### Current results on density, formation energy and mean nearest-neighbour distance for crystals that contain molybdenum

The table below lists the density, formation energy and mean nearest-neighbour distance I have calculated so far for 10 crystals that contain molybdenum, using r2SCAN+D3(BJ) in the unnamed plane-wave code. Mean atomic masses follow from the formulas alone. They are not output of the calculations.

```
crystal,structure,density (g/cm³),formation energy (eV/atom),mean nearest-neighbour distance (Å),mean atomic mass (u)
TaMoC2,P4/mmm,11.7,-0.324,2.199,75
ZrWMoO8,P3m1,4.7,-2.586,1.787,45
ReW2MoS8,P3m1,7.0,-0.867,2.399,76
TiMoTe2Se2,P3m1,6.5,-0.709,2.610,93
PtMoTe2Se2,P3m1,8.4,-0.209,2.604,117
NbMoS4,C2/m,4.7,-1.164,2.418,53
Nb3MoS8,Imm2,4.6,-1.218,2.444,53
NbWMo2S8,Imm2,5.5,-1.096,2.409,60
TiReWMoS8,Pmm2,6.0,-0.968,2.392,64
VWMo2S8,Imm2,5.4,-1.048,2.378,57
```

On the whole, a higher mean atomic mass is mostly found in the crystals whose formation energy is higher. The trend fails for TaMoC2 and ReW2MoS8. TaMoC2 leads in formation energy, -0.324 eV/atom to -0.867 eV/atom, and yet its mean atomic mass of 75 u is lower than the 76 u of ReW2MoS8. Averaged over the 5 crystals that contain tungsten, the formation energy is -1.313 eV/atom. For the rest it is -0.725 eV/atom. PtMoTe2Se2 comes out with the highest formation energy in the table, -0.209 eV/atom, while the lowest formation energy, -2.586 eV/atom, belongs to ZrWMoO8.